The table below lists the Fermi velocity and degree of spin polarisation near the Fermi level of 11 crystals of three elements, calculated with PBEsol in SIESTA. The mean atomic mass is not a calculated result. It follows directly from the formula.

\begin{tabular}{lrrrr}
\hline
crystal & structure & mean Fermi velocity (×10⁵ m/s) & mean atomic mass (u) & degree of spin polarisation (\%) \\
\hline
NaNiO2 & R-3m & 1.364 & 28.42 & 99.7 \\
InCo2Ni & I4/mmm & 2.144 & 72.84 & 73.8 \\
TaCrN2 & P-6m2 & 2.166 & 65.24 & 64.1 \\
ZnCo2Ni & P4/mmm & 2.403 & 60.48 & 70.5 \\
AlCoCu & half-Heusler & 2.785 & 49.82 & 21.7 \\
Co2PdPt & Pmmm & 3.051 & 104.84 & 69.9 \\
CoCu2Ru & P3m1 & 3.176 & 71.77 & 18.8 \\
HfFe2W & P4/mmm & 3.225 & 118.50 & 62.6 \\
Al2CoRh & P4/mmm & 3.456 & 53.95 & 17.2 \\
Fe2NiPt & Pmmm & 4.224 & 91.37 & 46.5 \\
MnAg2Sn & Heusler & 7.363 & 97.35 & 35.3 \\
\hline
\end{tabular}

Crystals with a higher Fermi velocity mostly have a lower degree of spin polarisation near the Fermi level, though not in every case. One exception: HfFe2W has the higher Fermi velocity (3.225 ×10⁵ m/s against 2.785 ×10⁵ m/s for AlCoCu), yet its degree of spin polarisation near the Fermi level (62.6 %) is higher than that of AlCoCu (21.7 %). Mean degree of spin polarisation near the Fermi level: 72.6 % for the 4 crystals that contain nickel, 41.4 % for all others. For CoCu2Ru and HfFe2W, Fermi velocity is almost identical at 3.176 ×10⁵ m/s and 3.225 ×10⁵ m/s, whereas degree of spin polarisation near the Fermi level differs clearly, at 18.8 % and 62.6 %.